### Computed density of states near the Fermi level, change in volume per atom and distance to the site's neighbours for point defects in crystals that contain silicon

We calculate the density of states near the Fermi level, change in volume per atom and distance to the site's neighbours of 14 point defects in crystals that contain silicon with rev-vdW-DF2, using CP2K 2026.2, and collect the values in the table below.

```json
[
  {"crystal": "Si5Ge3Sn3C5", "crystal structure": "Pm", "defect": "10% B", "DOS within 0.4 eV of the Fermi level (states/eV per atom)": 0.1, "change in volume (%)": 0.8, "mean distance to neighbours (Å)": 1.92},
  {"crystal": "Si2GeC", "crystal structure": "R3m", "defect": "P-doped, cell of 28 atoms", "DOS within 0.4 eV of the Fermi level (states/eV per atom)": 0.2, "change in volume (%)": 5.4, "mean distance to neighbours (Å)": 2.42},
  {"crystal": "Pd2SiGe", "crystal structure": "Pmn2_1", "defect": "25% In", "DOS within 0.4 eV of the Fermi level (states/eV per atom)": 0.3, "change in volume (%)": 2.0, "mean distance to neighbours (Å)": 2.81},
  {"crystal": "SiGe5Sn4", "crystal structure": "R3m", "defect": "20% N", "DOS within 0.4 eV of the Fermi level (states/eV per atom)": 0.3, "change in volume (%)": -6.9, "mean distance to neighbours (Å)": 2.43},
  {"crystal": "NiSi2", "crystal structure": "I4/mmm", "defect": "12.5% Au, −0.75% biaxial strain in the (001) plane", "DOS within 0.4 eV of the Fermi level (states/eV per atom)": 0.3, "change in volume (%)": 3.9, "mean distance to neighbours (Å)": 2.51},
  {"crystal": "LaRhSi3", "crystal structure": "I4mm", "defect": "16.7% Ga", "DOS within 0.4 eV of the Fermi level (states/eV per atom)": 0.3, "change in volume (%)": 1.7, "mean distance to neighbours (Å)": 2.66},
  {"crystal": "NbSi2", "crystal structure": "P6_222", "defect": "11.1% V", "DOS within 0.4 eV of the Fermi level (states/eV per atom)": 0.3, "change in volume (%)": -1.4, "mean distance to neighbours (Å)": 2.67},
  {"crystal": "LaInPtSi2", "crystal structure": "Pmm2", "defect": "25% Ge", "DOS within 0.4 eV of the Fermi level (states/eV per atom)": 0.4, "change in volume (%)": 2.0, "mean distance to neighbours (Å)": 2.68},
  {"crystal": "ZrHfTa2Si4", "crystal structure": "Pmm2", "defect": "12.5% Nb, +2% biaxial strain in the (001) plane", "DOS within 0.4 eV of the Fermi level (states/eV per atom)": 0.5, "change in volume (%)": 0.0, "mean distance to neighbours (Å)": 2.88},
  {"crystal": "PtSi", "crystal structure": "Pnma", "defect": "25% Zr", "DOS within 0.4 eV of the Fermi level (states/eV per atom)": 0.5, "change in volume (%)": 7.3, "mean distance to neighbours (Å)": 2.81},
  {"crystal": "HfVSi", "crystal structure": "P4/nmm", "defect": "25% Zr", "DOS within 0.4 eV of the Fermi level (states/eV per atom)": 0.5, "change in volume (%)": 0.7, "mean distance to neighbours (Å)": 2.73},
  {"crystal": "TiTaSiGe", "crystal structure": "Pmm2", "defect": "12.5% Al", "DOS within 0.4 eV of the Fermi level (states/eV per atom)": 0.5, "change in volume (%)": -0.1, "mean distance to neighbours (Å)": 2.83},
  {"crystal": "ZrCo2Si2", "crystal structure": "I4/mmm", "defect": "W-doped, cell of 25 atoms", "DOS within 0.4 eV of the Fermi level (states/eV per atom)": 0.6, "change in volume (%)": -1.8, "mean distance to neighbours (Å)": 2.93},
  {"crystal": "TiSiGe", "crystal structure": "Imm2", "defect": "20% Al", "DOS within 0.4 eV of the Fermi level (states/eV per atom)": 0.6, "change in volume (%)": -0.1, "mean distance to neighbours (Å)": 2.80}
]
```

Si5Ge3Sn3C5 with 10% B marks the lower end of the distance to the site's neighbours values with 1.92 Å, and W-doped ZrCo2Si2 the upper end with 2.93 Å. Crystals with a larger distance to the site's neighbours mostly have a higher density of states near the Fermi level as well. The tendency does not hold between Pd2SiGe with 25% In and LaInPtSi2 with 25% Ge: the distance to the site's neighbours is 2.81 Å for Pd2SiGe with 25% In and 2.68 Å for LaInPtSi2 with 25% Ge, but the density of states near the Fermi level is 0.3 states/eV per atom for Pd2SiGe with 25% In and 0.4 states/eV per atom for LaInPtSi2 with 25% Ge, so Pd2SiGe with 25% In has the lower density of states near the Fermi level. A close match in distance to the site's neighbours (2.81 Å for Pd2SiGe with 25% In, 2.80 Å for TiSiGe with 20% Al) comes with a clear difference in density of states near the Fermi level (0.3 states/eV per atom for Pd2SiGe with 25% In, 0.6 states/eV per atom for TiSiGe with 20% Al).